## Computed mean nearest-neighbour distances: crystals of space group P3m1

The mean nearest-neighbour distances of 8 crystals of space group P3m1 in this table come from SCAN+rVV10 calculations in VASP 6.6.1. The mean atomic mass is not a calculated result. It follows from the formula.

```
crystal     mean atomic mass (u)  mean nearest-neighbour distance (Å)
GeTe                       100.1                               2.7424
Mg2ZnCdTe4                  92.1                               2.7373
GaInSbAs                    95.3                               2.6074
GaInSbP                     84.3                               2.5546
GeSe                        75.8                               2.5526
GeS                         52.3                               2.4147
TaSi3Ge3C                   61.9                               2.2122
HfCuN2                      67.5                               2.0014
```

Of all crystals here, GeTe has the largest mean nearest-neighbour distance and HfCuN2 the smallest. Where the mean nearest-neighbour distance is larger, the mean atomic mass is usually higher too. GeS does not fit this trend. Its mean nearest-neighbour distance is larger than that of HfCuN2 (2.4147 Å against 2.0014 Å), yet its mean atomic mass is lower (52.3 u against 67.5 u). In the series GeS 2.4147 Å, GeSe 2.5526 Å, GeTe 2.7424 Å, one element moves down its group and the mean nearest-neighbour distance rises at each step.